**Computed band gap and ionisation energy for films with (001) faces**

The table below lists the band gap and ionisation energy of 9 films with (001) faces, all calculated with HSE06@PBE in GPAW. The atomic positions and cell shapes had already been relaxed with r2SCAN before the present calculations.

<table>
<tr><th>crystal</th><th>crystal structure</th><th>film</th><th>band gap (eV)</th><th>ionisation energy (eV)</th></tr>
<tr><td>Li4PH(001)</td><td>I4_1/a</td><td>15.1 Å</td><td>2.1</td><td>3.9</td></tr>
<tr><td>SrCaTe2(001)</td><td>–</td><td>13 Å, Ca at the surface</td><td>2.7</td><td>5.3</td></tr>
<tr><td>CsI(001)</td><td>–</td><td>12 Å, Cs at the surface</td><td>4.8</td><td>6.1</td></tr>
<tr><td>MgHf2O5(001)</td><td>Cmcm</td><td>15.5 Å</td><td>5.2</td><td>6.7</td></tr>
<tr><td>CsI3(001)</td><td>Pnma</td><td>5.2 Å</td><td>3.0</td><td>6.7</td></tr>
<tr><td>ZnS(001)</td><td>P4_2/mnm</td><td>7.6 Å</td><td>3.8</td><td>7.0</td></tr>
<tr><td>MgC2(001)</td><td>I4/mmm</td><td>14.1 Å</td><td>3.3</td><td>7.6</td></tr>
<tr><td>Al2Ge2O7(001)</td><td>C2/c</td><td>4.6 Å</td><td>5.1</td><td>7.9</td></tr>
<tr><td>SrWO4(001)</td><td>I4_1/a</td><td>5.9 Å</td><td>6.3</td><td>8.3</td></tr>
</table>

Of the crystals listed, SrWO4(001) has the highest ionisation energy, 8.3 eV, and Li4PH(001) the lowest, 3.9 eV. As a rule, though not always, a crystal with a higher ionisation energy also has a larger band gap.

MgC2(001) and MgHf2O5(001) go against this trend. MgC2(001) has the higher ionisation energy of the two (7.6 eV against 6.7 eV), yet its band gap, 3.3 eV, is smaller than that of MgHf2O5(001), 5.2 eV. The 3 crystals that contain oxygen have a mean ionisation energy of 7.6 eV, compared with 6.1 eV for the rest.